**Computed ionisation energy, mean nearest-neighbour distance and electron affinity: single layers**

Listed below are 13 single layers together with their ionisation energy, mean nearest-neighbour distance and electron affinity. All values were calculated with r2SCAN using GPAW 26.7.0.

```
crystal,ionisation energy (eV),mean nearest-neighbour distance (Å),electron affinity (eV)
CdSnTeSe,4.7,2.69,3.73
GaInTe2,5.6,2.69,3.85
GeSb2Te4,5.0,2.98,4.17
SnBi2Te4,5.3,3.10,4.28
Pt2SnTe2Se2S2,5.8,2.51,4.34
BiSbTe2S,5.4,2.98,4.36
Bi2Te2Se,5.7,3.06,4.53
In2PbTe4,5.4,3.01,5.34
SnTe2,5.4,2.95,5.37
Cr2AsPS8,6.2,2.16,5.38
GeSn2Se6,6.2,2.63,5.48
Sc2Pb2S5,6.4,2.71,5.60
ZrSnSe4,6.2,2.69,6.21
```

When the crystals are compared by electron affinity, those with the larger values are mostly found to have a higher ionisation energy too. This does not hold for every pair. SnTe2 has a larger electron affinity than Pt2SnTe2Se2S2 (5.37 eV against 4.34 eV), but a lower ionisation energy (5.4 eV against 5.8 eV). A mean ionisation energy of 5.4 eV is found for the 9 crystals that contain tellurium, compared with 6.2 eV for the rest.